Here we look at 13 crystals that contain germanium. Their bulk modulus, shear modulus and maximum zone-centre phonon frequency without LO shift, given in the table, come from calculations with MACE-MPA-0 carried out in MACE 0.3.16.

```
crystal,bulk modulus (GPa),shear modulus (GPa),"max. phonon at Γ, no LO shift (cm⁻¹)"
PdPtGe2 (P4mm),127,35.79,204
PdPtGe2 (Pmn2_1),129,42.99,216
NbWMo2Ge8 (Pmmm),148,112.99,250
VSiGe (Fdd2),170,114.15,355
W2Mo2Si5Ge3 (Amm2),225,164.94,380
SiGe3 (P-6m2),78,44.50,392
W4Si7Ge (Amm2),294,191.44,398
Ta10SiGe5 (Fmm2),247,114.14,401
SiGe (Cm),78,44.65,401
Nb3Co3Si2Ge (P-6),207,93.90,410
SiGe (Pmna),79,46.19,419
Sc4GeO8 (C2/m),116,52.91,666
Si7GeC8 (P3m1),210,153.94,867
```

Although the shear modulus of NbWMo2Ge8 (112.99 GPa) is close to that of Ta10SiGe5 (114.14 GPa), the two crystals differ clearly in bulk modulus, with 148 GPa and 247 GPa. If we order the crystals by shear modulus, the bulk modulus mostly increases along the list, so a higher shear modulus tends to come with a higher bulk modulus.

SiGe (Cm) and PdPtGe2 (P4mm) go against this tendency. SiGe (Cm) has the higher shear modulus (44.65 GPa against 35.79 GPa), yet its bulk modulus is lower: 78 GPa against 127 GPa. The 3 crystals that contain tungsten have a mean bulk modulus of 222 GPa, while the others average 144 GPa.

These results say nothing about whether each crystal can be made in practice, and a few of them exist so far only on paper.